We calculated the density, volume per atom and Fermi velocity of 7 elemental crystals with PBE+D4, using CP2K, and collect the results in the table below.

```
crystal  structure  density (g/cm³)  volume per atom (Å³)  mean Fermi velocity (×10⁵ m/s)
Al             fcc            2.839                15.780                          15.023
S             R-3m            3.231                16.479                          15.070
S            Pm-3m            3.225                16.508                          14.978
As           Pm-3m            6.299                19.751                          16.354
Sb           Pm-3m            6.874                29.415                          15.826
Bi           Pm-3m           10.268                33.798                          17.653
Na             bcc            1.018                37.483                          11.025
```

Among the crystals considered, Bi has the highest Fermi velocity (17.653 ×10⁵ m/s), whereas Na has the lowest Fermi velocity (11.025 ×10⁵ m/s). For the majority of entries, a crystal whose density is higher than that of another also has a higher Fermi velocity. This trend is not without exceptions. S (Pm-3m) has a higher density than Al (3.225 g/cm³ against 2.839 g/cm³), yet its Fermi velocity is lower (14.978 ×10⁵ m/s against 15.023 ×10⁵ m/s).